### Gap between filled and empty levels and maximum atomic spin moment of point defects in crystals that contain nitrogen

Listed are 6 point defects in crystals that contain nitrogen with their gap between filled and empty levels and maximum atomic spin moment, as calculated with MS2 in GPAW. All structures are those obtained by prior relaxation with PBEsol.

```
crystal   crystal structure                                      defect  gap between filled and empty levels (eV)  max. spin moment of an atom (μB)
Si3Ge3N8                 R3  N vacancy (next to 3 Ge), cell of 27 atoms                                     0.000                              0.08
YAlN2                  P3m1                                     16.7% C                                     0.000                              0.20
Ge3N4                 Fd-3m                                    16.7% In                                     0.000                              0.08
AlGa2N3                  Cm  Ga vacancy (site 4 of 4), cell of 23 atoms                                     0.105                              0.26
Ga5InN6                  R3                  Ni-doped, cell of 24 atoms                                     0.662                              1.81
YAl2GaN4              P-42m                 Y vacancy, cell of 31 atoms                                     0.902                              0.25
```

A larger gap between filled and empty levels tends to go with a larger maximum atomic spin moment. The Y vacancy in YAl2GaN4 departs from this: its gap between filled and empty levels is larger than that of the Ga vacancy in AlGa2N3 (0.902 eV against 0.105 eV), yet its maximum atomic spin moment is smaller (0.25 μB against 0.26 μB). The mean maximum atomic spin moment is 0.77 μB for the 3 crystals that contain gallium and 0.12 μB for the remainder.